The table below lists the density, volume per atom and minimum optical phonon frequency of 7 crystals that contain tin, which I calculated with MACE-MPA-0 in MACE 0.3.16. I took the mean atomic mass directly from the formula, as it did not come out of the calculations.

```
crystal,structure,density (g/cm³),volume per atom (Å³),min. optical phonon at Γ (cm⁻¹),mean atomic mass (u)
Ni3Ag3Sn2,R3m,9.5,16.116,31.3,92.1
Co2AgSn,F-43m,9.5,15.127,55.0,86.1
CsSnCl3,cubic perovskite,3.3,35.618,-58.4,71.6
Ca2TiSnO6,R3m,4.5,12.742,-212.4,34.3
Sr7CaSn8O24,Pm-3m,6.0,13.824,-185.8,49.7
ZrHfSiSnS8,Pmmm,4.3,21.819,-176.8,56.1
ZrPdSn,half-Heusler,8.0,21.758,165.0,105.5
```

There was a general tendency for a higher mean atomic mass to go with a higher minimum optical phonon frequency. One exception was Ni3Ag3Sn2: its mean atomic mass was higher than that of Co2AgSn (92.1 u against 86.1 u), yet its minimum optical phonon frequency was lower (31.3 cm⁻¹ against 55.0 cm⁻¹). The minimum optical phonon frequency ranged from -212.4 cm⁻¹ for Ca2TiSnO6 up to 165.0 cm⁻¹ for ZrPdSn.

Negative entries in the phonon frequency table were imaginary frequencies. Where they appeared, the structure was not stable in the form that was computed. Whether all of these crystals can be made was not something the calculations could show, and a few exist only on paper.